# Minimum optical phonon frequency and Debye temperature in a set of crystals of three elements

To get a feel for how such data can be read, we start from a table of 10 crystals of three elements. Their minimum optical phonon frequency and Debye temperature were calculated with PBE in VASP.

| crystal | min. optical phonon at Γ (cm⁻¹) | elastic Debye temperature (K) |
|---|---|---|
| TiAlN2 (P-4m2) | 250.60 | 697 |
| ScCuTe2 (P3m1) | 66.72 | 225 |
| AlBN2 (P-4m2) | 425.67 | 1192 |
| In6AsP5 (C222) | 57.06 | 280 |
| Al3SbP2 (P3m1) | 61.87 | 408 |
| Sc3GaN4 (P-43m) | 197.07 | 482 |
| ZnHg2Se3 (C2) | 29.90 | 125 |
| Ca2OsH6 (Fm-3m) | 163.56 | 439 |
| V4CN3 (Cmmm) | 82.81 | 833 |
| CuIrW2 (Pmm2) | 80.95 | 340 |

The minimum optical phonon frequency and the Debye temperature generally go up together here: where the minimum optical phonon frequency is higher, the Debye temperature is usually higher too. The comparison of Sc3GaN4 with V4CN3 goes against the trend. Although Sc3GaN4 has the higher minimum optical phonon frequency of the two, 197.07 cm⁻¹ rather than 82.81 cm⁻¹, its Debye temperature is lower: 482 K against 833 K. If we sort the table by minimum optical phonon frequency, AlBN2 comes out on top with 425.67 cm⁻¹, and ZnHg2Se3 sits at the bottom with 29.90 cm⁻¹. It can also help to split the table into groups. The 4 crystals that contain nitrogen have a mean minimum optical phonon frequency of 239.04 cm⁻¹, while the rest have a mean of 76.68 cm⁻¹.